The band gaps shown here were calculated for 10 crystals of space group P3m1 that contain sulfur with CP2K 2026.2 at the PBE+D3(BJ) level. All structures were taken from an earlier relaxation with PBE. The mean atomic masses were not computed but derived from the formulas.

| crystal | mean atomic mass (u) | band gap (eV) |
|---|---|---|
| Hg6SeS5 | 120.23 | 0.00 |
| Zn3SeS2 | 56.54 | 1.31 |
| Zn8Te3SeS4 | 69.57 | 0.44 |
| Cd8Te3SeS4 | 93.08 | 0.16 |
| Zn2Hg2SeS3 | 88.39 | 0.00 |
| Hg8Te3SeS4 | 137.17 | 0.00 |
| ZnS | 48.72 | 1.98 |
| Cd2Hg2SeS3 | 100.14 | 0.00 |
| ZnCd2S3 | 64.40 | 1.16 |
| InAgSO | 67.69 | 0.00 |

Most crystals with a larger band gap have a lower mean atomic mass, with some exceptions. Cd8Te3SeS4 and InAgSO go against this. Cd8Te3SeS4 has the larger band gap (0.16 eV against 0.00 eV), yet its mean atomic mass, 93.08 u, is higher than that of InAgSO, 67.69 u. The series Zn8Te3SeS4 0.44 eV, Cd8Te3SeS4 0.16 eV, Hg8Te3SeS4 0.00 eV replaces one element by the one below it in its group, and the band gap decreases every time. Crystals that contain zinc, 5 in number, average 0.98 eV in band gap, compared with 0.03 eV for the rest.